Quantum ESPRESSO 7.5 calculations with PBEsol supplied the longitudinal speed of sound, Debye temperature and minimum optical phonon frequency of the 9 crystals that contain indium tabulated below.

| crystal | structure | longitudinal speed of sound (km/s) | elastic Debye temperature (K) | min. optical phonon at Γ (cm⁻¹) |
|---|---|---|---|---|
| InAuS2 | R-3m | 3.595 | 174 | 63.2 |
| GaInSb2 | P-4m2 | 3.750 | 218 | 41.1 |
| InPO4 | P3_121 | 2.885 | 223 | 28.6 |
| InPt5P | P4/mmm | 4.342 | 268 | 59.5 |
| AlIn2AsP2 | I-4m2 | 5.045 | 313 | 54.0 |
| NaInF4 | R-3m | 4.611 | 340 | 112.8 |
| In2O3 | R-3c | 5.879 | 423 | 122.1 |
| AlInCu2O4 | P-3m1 | 6.095 | 428 | 50.4 |
| ScInN2 | Pmma | 6.476 | 450 | 63.7 |

Of the crystals listed, ScInN2 has the highest longitudinal speed of sound, 6.476 km/s, and InPO4 the lowest, 2.885 km/s. The longitudinal speed of sound and the Debye temperature mostly rise together in this table. InAuS2 runs against this tendency: its longitudinal speed of sound of 3.595 km/s is higher than that of InPO4 (2.885 km/s), yet its Debye temperature, 174 K, is lower than the 223 K of InPO4.